We calculated the band gaps for 14 crystals that contain magnesium and collected the results in the table below. The method was PW91, and the program was GPAW. Before these calculations, the crystal structures had been relaxed with LDA. The column with the mean atomic mass was taken from the formulas, not from the calculations.

<table>
<tr><th>crystal</th><th>band gap (eV)</th><th>mean atomic mass (u)</th></tr>
<tr><td>MgB2 (P6/mmm)</td><td>0.00</td><td>15.3</td></tr>
<tr><td>MgCuO2 (I4_1/amd)</td><td>0.00</td><td>30.0</td></tr>
<tr><td>Mg3Cd4HgSe8 (Pm)</td><td>0.88</td><td>84.7</td></tr>
<tr><td>Mg3Cd4HgTe8 (Pm)</td><td>0.97</td><td>109.0</td></tr>
<tr><td>MgZn4CdO6 (R3)</td><td>1.00</td><td>41.2</td></tr>
<tr><td>Mg3Cd4HgS8 (Pm)</td><td>1.40</td><td>61.2</td></tr>
<tr><td>MgZnSe2 (R3m)</td><td>1.78</td><td>61.9</td></tr>
<tr><td>MgZnO2 (C2/m)</td><td>2.15</td><td>30.4</td></tr>
<tr><td>MgZnO2 (Cmmm)</td><td>2.17</td><td>30.4</td></tr>
<tr><td>Mg2SeS (R3m)</td><td>2.86</td><td>39.9</td></tr>
<tr><td>Sr2MgWO6 (I4/m)</td><td>3.13</td><td>47.9</td></tr>
<tr><td>MgGa2O4 (spinel)</td><td>3.70</td><td>32.5</td></tr>
<tr><td>Ca2MgCdSi4O12 (C2)</td><td>4.45</td><td>26.1</td></tr>
<tr><td>CaMgSi2O6 (C2/c)</td><td>5.53</td><td>21.7</td></tr>
</table>

We also compared the band gap with the mean atomic mass, but in this table the two showed no clear relation. For the series Mg3Cd4HgS8 1.40 eV, Mg3Cd4HgSe8 0.88 eV, Mg3Cd4HgTe8 0.97 eV, we replaced one element by the next one down its group. The band gap changed direction along the way. Averaged over the 8 crystals that contain oxygen, the band gap was 2.77 eV. Averaged over the others, it was 1.31 eV.